Summary of computed mean nearest-neighbour distance and formation energy for crystals that contain bismuth

The following table contains the calculated mean nearest-neighbour distance and formation energy for 18 crystals that contain bismuth. All values were obtained with PBE in the unnamed plane-wave code.

| crystal | structure | mean nearest-neighbour distance (Å) | formation energy (eV/atom) |
|---|---|---|---|
| Ta2NbBiO10 | Amm2 | 1.90 | -2.165 |
| Al3BiO6 | R3 | 1.94 | -2.390 |
| Fe2RuBiO6 | R3 | 2.00 | -1.026 |
| TiAlBi2O6 | P4/mmm | 2.07 | -1.959 |
| RuBiO3 | R3c | 2.13 | -0.891 |
| FeBiSO2 | P4mm | 2.14 | -0.886 |
| SrPbBi4O8 | Amm2 | 2.34 | -1.330 |
| NbBiSe4 | Cmmm | 2.63 | -0.346 |
| Bi2SbAs3 | Cm | 2.70 | 0.053 |
| GeBi2Te2S2 | Imm2 | 2.70 | -0.127 |
| Pt4BiSb7 | R3 | 2.72 | -0.428 |
| Mg6BiSbAs2 | Ama2 | 2.73 | -0.406 |
| CuBiBr4 | Cmmm | 2.75 | -0.609 |
| NaBiTeS | Pmm2 | 2.88 | -0.499 |
| InAg9SnBi | P3m1 | 2.99 | 0.014 |
| Cd2Bi | P6_3/mmc | 3.11 | 0.109 |
| Pb3Bi2 | P-3m1 | 3.30 | 0.027 |
| K6BiAs | P4/mmm | 3.64 | -0.312 |

In most cases, a higher formation energy was accompanied by a larger mean nearest-neighbour distance. The trend was broken by Bi2SbAs3 and NaBiTeS: although the formation energy was higher for Bi2SbAs3 (0.053 eV/atom) than for NaBiTeS (-0.499 eV/atom), the mean nearest-neighbour distance of Bi2SbAs3 was smaller, at 2.70 Å against 2.88 Å. Another exception concerned NbBiSe4 and CuBiBr4. The formation energy of NbBiSe4, -0.346 eV/atom, was higher than the -0.609 eV/atom of CuBiBr4, whereas its mean nearest-neighbour distance, 2.63 Å, was smaller than the 2.75 Å found for CuBiBr4. Among these crystals, the mean nearest-neighbour distance reached its maximum of 3.64 Å for K6BiAs and its minimum of 1.90 Å for Ta2NbBiO10.

The calculations say nothing about whether each of these crystals can be prepared. Some have only been proposed in theory.